Calculated change in volume per atom, distance to the site's neighbours and density of states near the Fermi level of point defects in crystals that contain zirconium

The table below lists the change in volume per atom, distance to the site's neighbours and density of states near the Fermi level of 12 point defects in crystals that contain zirconium. All values were calculated with SCAN in VASP.

| crystal | crystal structure | defect | change in volume (%) | mean distance to neighbours (Å) | DOS within 0.4 eV of the Fermi level (states/eV per atom) |
|---|---|---|---|---|---|
| MgZrCu2C2 | P4/mmm | 25% N | -1.8 | 1.89 | 0.39 |
| ZrV2 | I4_1/amd | 25% Hf, −1.2% biaxial strain in the (001) plane | -1.5 | 3.04 | 1.81 |
| Zr2CuSb3 | P-4m2 | 16.7% Si | -1.1 | 2.69 | 0.53 |
| ZrCo2 | cubic Laves | Nb-doped, cell of 24 atoms | -0.8 | 2.83 | 1.21 |
| Zr6CuBi2 | P-62m | 16.7% Hf | -0.8 | 3.19 | 0.71 |
| Zr4Hf3C2N5 | I4mm | 20% O | 0.0 | 2.31 | 0.28 |
| ZrTi3Nb2N6 | P4/mmm | 16.7% C | 0.7 | 2.16 | 0.38 |
| ZrSi | Pnma | 25% Al, −1.6% biaxial strain in the (001) plane | 1.8 | 2.73 | 0.36 |
| ZrHf2TiSi8 | C222 | 12.5% Al | 1.9 | 2.78 | 0.40 |
| Zr3CN | R3c | 25% S | 3.3 | 2.48 | 0.51 |
| ZrTi2TaSi8 | Pmm2 | 12.5% Sb | 6.6 | 2.70 | 0.44 |
| Zr3HfN4 | Cmmm | 25% P | 13.4 | 2.52 | 0.30 |

In most cases, a larger distance to the site's neighbours was accompanied by a higher density of states near the Fermi level. This did not hold for ZrSi with 25% Al and Zr3CN with 25% S. The distance to the site's neighbours of ZrSi with 25% Al, 2.73 Å, exceeded that of Zr3CN with 25% S, 2.48 Å, but the density of states near the Fermi level of ZrSi with 25% Al was lower, at 0.36 states/eV per atom against 0.51 states/eV per atom. For the rest of the table the mean distance to the site's neighbours was 2.74 Å, whereas for the 3 crystals that contain carbon it was 2.23 Å. The largest distance to the site's neighbours in the table was found for Zr6CuBi2 with 16.7% Hf (3.19 Å), the smallest for MgZrCu2C2 with 25% N (1.89 Å). The distance to the site's neighbours was almost equal for Nb-doped ZrCo2 (2.83 Å) and ZrHf2TiSi8 with 12.5% Al (2.78 Å), whereas the density of states near the Fermi level was 1.21 states/eV per atom for the former and 0.40 states/eV per atom for the latter.